The table below gives calculated values of the ionisation energy, minimum direct gap and electron affinity for 15 films with (11-20) faces. All calculations used LDA as implemented in CP2K. All calculations were performed on structures relaxed beforehand with PBEsol.

<table>
<tr><th>crystal</th><th>crystal structure</th><th>film</th><th>ionisation energy (eV)</th><th>minimum direct gap (eV)</th><th>electron affinity (eV)</th></tr>
<tr><td>Al4InSb5(11-20)</td><td>R3m</td><td>8.8 Å</td><td>4.985</td><td>1.161</td><td>4.262</td></tr>
<tr><td>ZnS(11-20)</td><td>P6_3mc</td><td>7.6 Å</td><td>6.207</td><td>2.588</td><td>3.619</td></tr>
<tr><td>GaAlN2(11-20)</td><td>R-3m</td><td>8.8 Å</td><td>4.949</td><td>0.467</td><td>4.482</td></tr>
<tr><td>Zn2SeS(11-20)</td><td>R3m</td><td>7.8 Å</td><td>5.890</td><td>2.118</td><td>3.772</td></tr>
<tr><td>Y2ScAlO6(11-20)</td><td>P-6m2</td><td>3.5 Å</td><td>6.249</td><td>3.565</td><td>2.724</td></tr>
<tr><td>Sn2TeSe(11-20)</td><td>R-3m</td><td>4.3 Å</td><td>5.039</td><td>1.114</td><td>4.030</td></tr>
<tr><td>AlIn4Sb2P3(11-20)</td><td>R3m</td><td>8.6 Å</td><td>5.138</td><td>0.990</td><td>4.148</td></tr>
<tr><td>AlInO3(11-20)</td><td>R3c</td><td>10.3 Å</td><td>6.964</td><td>1.746</td><td>5.218</td></tr>
<tr><td>NaSnN(11-20)</td><td>P6_3mc</td><td>10.0 Å</td><td>3.627</td><td>0.714</td><td>2.914</td></tr>
<tr><td>AlN(11-20)</td><td>wurtzite</td><td>7.8 Å</td><td>5.898</td><td>2.830</td><td>3.068</td></tr>
<tr><td>MgZnO2(11-20)</td><td>P3m1</td><td>6.5 Å</td><td>6.071</td><td>2.130</td><td>3.941</td></tr>
<tr><td>Al3AsP2(11-20)</td><td>P3m1</td><td>5.9 Å</td><td>5.561</td><td>0.369</td><td>5.294</td></tr>
<tr><td>Zn2HgTe3(11-20)</td><td>P3m1</td><td>4.4 Å</td><td>5.400</td><td>2.034</td><td>3.412</td></tr>
<tr><td>GaInSb2(11-20)</td><td>R3m</td><td>8.9 Å</td><td>4.725</td><td>0.852</td><td>4.116</td></tr>
<tr><td>AlGa3As3P(11-20)</td><td>R3m</td><td>7.9 Å</td><td>5.224</td><td>1.480</td><td>4.215</td></tr>
</table>

A higher ionisation energy is, for most entries, accompanied by a larger minimum direct gap. Exceptions do occur. Al3AsP2(11-20) has a higher ionisation energy than Al4InSb5(11-20) (5.561 eV against 4.985 eV), yet its minimum direct gap is smaller (0.369 eV against 1.161 eV). At 6.964 eV, the ionisation energy of AlInO3(11-20) is the highest in the table. That of NaSnN(11-20), 3.627 eV, is the lowest.